**Volume per atom and density of crystals of space group Pm**

Calculations with PBE, run in CP2K, supply the volume per atom and density of the 7 crystals of space group Pm in the table. We derive the mean atomic mass from the formula rather than from the calculations.

| crystal | volume per atom (Å³) | density (g/cm³) | mean atomic mass (u) |
|---|---|---|---|
| HfCoRh2Ir3As4 | 15.50 | 12.855 | 120 |
| Zr4CoPt3Si4 | 16.10 | 9.638 | 93 |
| HfTaC2 | 11.64 | 13.676 | 96 |
| Pb3P2N2 | 23.61 | 7.148 | 102 |
| HfTa2Mo3C6 | 11.01 | 11.311 | 75 |
| LaLuY2N3F3 | 15.98 | 6.139 | 59 |
| Cd4Se3S | 28.94 | 5.154 | 90 |

Cd4Se3S has the largest volume per atom in the table, 28.94 Å³, and HfTa2Mo3C6 the smallest, 11.01 Å³. Crystals with a higher density tend to have a smaller volume per atom. Compare HfCoRh2Ir3As4 with HfTa2Mo3C6: the density of HfCoRh2Ir3As4, 12.855 g/cm³, exceeds that of HfTa2Mo3C6, 11.311 g/cm³, yet the volume per atom of HfCoRh2Ir3As4, 15.50 Å³, is larger than the 11.01 Å³ of HfTa2Mo3C6. Although HfCoRh2Ir3As4 has the larger volume per atom, it is denser than HfTa2Mo3C6. The reason is the mean atomic mass, which is 120 u for HfCoRh2Ir3As4 and 75 u for HfTa2Mo3C6. Averaged over the 3 crystals that contain hafnium, the volume per atom comes to 12.72 Å³, compared with 21.16 Å³ for the rest.